## Computed density of states near the Fermi level and work function for films with (10-11) faces

The table below gives density of states near the Fermi level and work function for 7 films with (10-11) faces. All values were obtained from PBE calculations carried out in VASP. The geometries were taken from a preceding relaxation with PBEsol.

```
crystal         crystal structure                     film  DOS within 0.2 eV of the Fermi level (states/eV per atom)  work function (eV)
Ni2Cu3(10-11)                R-3m                    8.6 Å                                                        0.9                 4.7
Fe3Ni2(10-11)                R-3m                    9.9 Å                                                        1.2                 4.5
AlB2(10-11)                     –  12 Å, Al at the surface                                                        0.1                 4.5
MgAl2B6(10-11)                  –  12 Å, Mg at the surface                                                        0.3                 3.9
ZrAl2B6(10-11)                  –  12 Å, Zr at the surface                                                        0.2                 3.9
Nb2WMo2(10-11)               R-3m                   11.3 Å                                                        0.8                 3.4
Y(10-11)                      hcp                    8.2 Å                                                        2.2                 3.2
```

Of all entries, Y(10-11) shows the highest density of states near the Fermi level and AlB2(10-11) the lowest, at 2.2 states/eV per atom and 0.1 states/eV per atom respectively. No systematic connection between the density of states near the Fermi level and the work function is apparent in these results.